We start from a table of 13 crystals that contain oxygen. The columns give the band gap and density, which were obtained from SCAN calculations run in VASP. The mean atomic mass listed here follows from the formula and does not depend on the calculations.

```
crystal,structure,mean atomic mass (u),band gap (eV),density (g/cm³)
AlHO2,Pmn2_1,15.0,6.97,3.6
ZrHfSiGeO8,I-4m2,41.5,5.44,6.1
Sr2SO5,C2/m,35.9,3.41,3.9
YAlIn2O6,R3,44.2,2.94,6.1
BaSrHfTiO6,F-43m,54.7,2.93,6.9
Cs6Br4O,R-3c,103.0,2.24,4.0
Ba3PbO4,Amm2,85.4,2.21,6.9
SnO2,Pbcn,50.2,1.98,7.0
TaVO5,Pmn2_1,44.6,1.94,5.7
ZrWO5,I4mm,50.7,1.75,4.3
Hf2InAgO6,P4/mmm,67.6,0.00,8.6
BaGe2PbO6,P4/mmm,58.6,0.00,8.3
CdO,rock salt,64.2,0.00,8.1
```

Here the two properties run against each other: where the density is higher, the band gap is usually smaller. An exception appears with BaSrHfTiO6 and ZrWO5. Although BaSrHfTiO6 has the higher density (6.9 g/cm³ against 4.3 g/cm³), its band gap of 2.93 eV is larger than the 1.75 eV of ZrWO5.